### Calculated band gaps of crystals of space group C222

We calculated the band gaps of 11 crystals of space group C222. The calculations used PBE and were run in GPAW 26.7.0. The structures used here were relaxed with LDA before these calculations were made. The calculations do not give the mean atomic mass. It is derived from the formula of each crystal.

```json
[
  {"crystal": "Si2GeO6", "mean atomic mass (u)": 25, "band gap (eV)": 4.833},
  {"crystal": "ZrGe2O6", "mean atomic mass (u)": 37, "band gap (eV)": 4.329},
  {"crystal": "TiGe2O6", "mean atomic mass (u)": 32, "band gap (eV)": 4.302},
  {"crystal": "Ge2SnO6", "mean atomic mass (u)": 40, "band gap (eV)": 2.769},
  {"crystal": "HfTi3O8", "mean atomic mass (u)": 38, "band gap (eV)": 2.380},
  {"crystal": "Zn5CdTe6", "mean atomic mass (u)": 100, "band gap (eV)": 0.576},
  {"crystal": "W2MoSi6", "mean atomic mass (u)": 70, "band gap (eV)": 0.000},
  {"crystal": "Ta4Al11Rh", "mean atomic mass (u)": 70, "band gap (eV)": 0.000},
  {"crystal": "Ta4Al11Pt", "mean atomic mass (u)": 76, "band gap (eV)": 0.000},
  {"crystal": "Ta4Al11Ru", "mean atomic mass (u)": 70, "band gap (eV)": 0.000},
  {"crystal": "Ta4Al11Ni", "mean atomic mass (u)": 67, "band gap (eV)": 0.000}
]
```

Of the crystals in the table, 4 contain germanium. They average 4.058 eV in band gap. The remaining crystals average 0.422 eV. Crystals with a higher mean atomic mass mostly have a smaller band gap. Zn5CdTe6 and W2MoSi6 break the tendency. With 100 u, Zn5CdTe6 has a higher mean atomic mass than W2MoSi6, which has 70 u. Yet the band gap of Zn5CdTe6, 0.576 eV, is larger than that of W2MoSi6, 0.000 eV.